Crystals that contain nitrogen: refractive index, elastic constant C12 and elastic constant C13

These 8 crystals that contain nitrogen are listed with their refractive index, elastic constant C12 and elastic constant C13, which we calculated with PBEsol in Quantum ESPRESSO.

<table>
<tr><th>crystal</th><th>long-wavelength refractive index</th><th>C12 (GPa)</th><th>C13 (GPa)</th></tr>
<tr><td>AgCNO (R3m)</td><td>1.88</td><td>25</td><td>29</td></tr>
<tr><td>Li6NCl3 (P-3m1)</td><td>1.89</td><td>23</td><td>17</td></tr>
<tr><td>Sr2BrN (R-3m)</td><td>2.26</td><td>31</td><td>28</td></tr>
<tr><td>MgGeN2 (I-42d)</td><td>2.27</td><td>100</td><td>135</td></tr>
<tr><td>Al2GaBN4 (I-42m)</td><td>2.29</td><td>167</td><td>171</td></tr>
<tr><td>MgGa2GeN4 (I-4)</td><td>2.38</td><td>139</td><td>137</td></tr>
<tr><td>AgPN2 (I-42d)</td><td>2.49</td><td>131</td><td>166</td></tr>
<tr><td>Hf2CN4 (P-3m1)</td><td>2.53</td><td>165</td><td>115</td></tr>
</table>

A higher elastic constant C12 usually comes with a higher elastic constant C13 here, with some exceptions. Hf2CN4 breaks this: its elastic constant C12 is higher than that of AgPN2, 165 GPa against 131 GPa, yet its elastic constant C13 is lower, 115 GPa against 166 GPa.

These results do not settle whether every crystal here can be made. Some of them are only known on paper.